Calculated values of the formation energy, maximum atomic spin moment and density follow for 7 crystals that contain tantalum. The method is r2SCAN+rVV10, and the program is the unnamed code.

```
crystal	structure	formation energy (eV/atom)	max. spin moment of an atom (μB)	density (g/cm³)
TaCrO4	I4_1md	-2.880	2.4	7.6
Ba2TaRuO6	Fm-3m	-2.819	0.7	8.2
TiTa2CrO8	Imm2	-3.044	2.5	7.4
TaCrC2	P4/mmm	-0.367	2.3	10.4
TaCo5	C2/m	-0.001	1.8	11.3
TiTaO4	I4_1md	-3.196	0.6	7.2
Ba2TaFeO6	Fm-3m	-2.993	4.1	7.6
```

- Between the formation energy and the maximum atomic spin moment there is no clear relation in this data.
- TiTa2CrO8 and Ba2TaFeO6 have nearly the same formation energy (-3.044 eV/atom and -2.993 eV/atom) but clearly different values of maximum atomic spin moment (2.5 μB and 4.1 μB).
- The largest maximum atomic spin moment belongs to Ba2TaFeO6 (4.1 μB), the smallest maximum atomic spin moment to TiTaO4 (0.6 μB).